The table below lists the minimum direct gap and volume per atom of 15 crystals that contain tin, as calculated with rVV10 in the unnamed code.

| crystal | minimum direct gap (eV) | volume per atom (Å³) |
|---|---|---|
| SnBiSbTe4 (R3m) | 0.2 | 34.766 |
| CdSnBr4 (P4/nmm) | 0.5 | 33.349 |
| SnPbBr4 (P4/nmm) | 1.6 | 31.219 |
| Ge7SnSe7S (Pm) | 0.8 | 25.198 |
| SnPb5O6 (Pm) | 1.6 | 20.433 |
| Cd3Sn5O8 (Cm) | 0.6 | 18.393 |
| MgSnO2 (P4mm) | 2.0 | 18.109 |
| CdSnO2 (P4mm) | 1.2 | 17.928 |
| GeSn3O4 (Cm) | 1.7 | 17.863 |
| GeSn3O4 (P4mm) | 1.6 | 17.784 |
| Ge7SnO8 (Cm) | 1.5 | 17.103 |
| TaSn2BiO6 (Pmm2) | 1.6 | 16.992 |
| GeSnF4 (P2_1) | 4.1 | 16.460 |
| SnH22C16Br6N2F2 (P-1) | 1.8 | 12.283 |
| SnH20Se2C8Cl4 (P2_1/c) | 2.3 | 11.668 |

For most entries, a larger volume per atom is accompanied by a smaller minimum direct gap. MgSnO2 and TaSn2BiO6 run against this tendency. Although MgSnO2 has the larger volume per atom (18.109 Å³, compared with 16.992 Å³ for TaSn2BiO6), its minimum direct gap of 2.0 eV is larger than the 1.6 eV of TaSn2BiO6.

SnPbBr4 and CdSnO2 constitute a further counterexample. The larger volume per atom is obtained for SnPbBr4, at 31.219 Å³ compared with 17.928 Å³ for CdSnO2. Nevertheless, the minimum direct gap of SnPbBr4 (1.6 eV) is larger than the 1.2 eV calculated for CdSnO2. The largest volume per atom in the table is found for SnBiSbTe4 (34.766 Å³), the smallest for SnH20Se2C8Cl4 (11.668 Å³).